Effective electron mass and band gap for a set of crystals that contain aluminium

For 13 crystals that contain aluminium, we calculated the effective electron mass and band gap with optB88-vdW as implemented in CP2K 2026.2. The crystal structures had been relaxed beforehand with a different method, PBEsol. The column for mean atomic mass is derived from the formula, not from the calculations.

| crystal | mean atomic mass (u) | electron mass (mₑ) | band gap (eV) |
|---|---|---|---|
| GaAlAs2 (P-4m2) | 62 | 0.08 | 1.036 |
| Al2GaAs3 (Imm2) | 58 | 0.09 | 1.365 |
| Al7GaSb4As4 (Cm) | 65 | 0.12 | 0.531 |
| Al5InSb6 (P31m) | 82 | 0.16 | 0.978 |
| Al2In3BN6 (Cm) | 41 | 0.18 | 1.024 |
| Sc2AlN3 (I4/mmm) | 26 | 0.22 | 0.301 |
| AlN (wurtzite) | 20 | 0.32 | 4.430 |
| AlP (wurtzite) | 29 | 0.32 | 2.102 |
| Al6GaBN8 (Pm) | 22 | 0.35 | 3.891 |
| Al6P5N (P31m) | 28 | 0.39 | 1.654 |
| Al3PN2 (Cmc2_1) | 23 | 0.39 | 2.625 |
| Li2AlGaTe4 (I-4) | 78 | 0.40 | 1.848 |
| KAlSiO4 (P6_3) | 23 | 0.49 | 4.501 |

Crystals with a larger effective electron mass tend to have a larger band gap as well. Sc2AlN3 and GaAlAs2 run against this tendency. Sc2AlN3 has the larger effective electron mass of the two (0.22 mₑ against 0.08 mₑ), yet its band gap is smaller (0.301 eV against 1.036 eV). KAlSiO4 shows the largest effective electron mass, 0.49 mₑ. At the other end, GaAlAs2 has the smallest effective electron mass, 0.08 mₑ.